Here are 11 crystals that contain oxygen with their minimum optical phonon frequency and volume per atom. Every value was computed with SevenNet-0+D3(BJ), and the runs were done in SevenNet.

| crystal | structure | min. optical phonon at Γ (cm⁻¹) | volume per atom (Å³) |
|---|---|---|---|
| NaLaO2 | R-3m | 109.34 | 15.90 |
| LaLuAl2O6 | Pm | -163.04 | 12.06 |
| BaMgS2O7 | Ama2 | -475.75 | 12.59 |
| TiSiCO6 | P2 | -114.06 | 13.53 |
| TaZnSbO6 | F-43m | -278.46 | 13.38 |
| NaCdCO3F | P-6m2 | -82.43 | 13.36 |
| In4SiSnO10 | Amm2 | -281.90 | 13.49 |
| LaNbPb2O6 | Pmm2 | -121.46 | 17.47 |
| Sc2GaInO6 | Cm | 23.36 | 11.99 |
| LuVO4 | I4_1/amd | 87.74 | 12.84 |
| VClO | Pmmn | 63.38 | 16.42 |

There is no clear link between the volume per atom and the minimum optical phonon frequency in these results. The minimum optical phonon frequency spans from -475.75 cm⁻¹ for BaMgS2O7 up to 109.34 cm⁻¹ for NaLaO2.

Some phonon frequencies in the table are negative. These are imaginary frequencies, and they tell us the structure is unstable in the form we computed.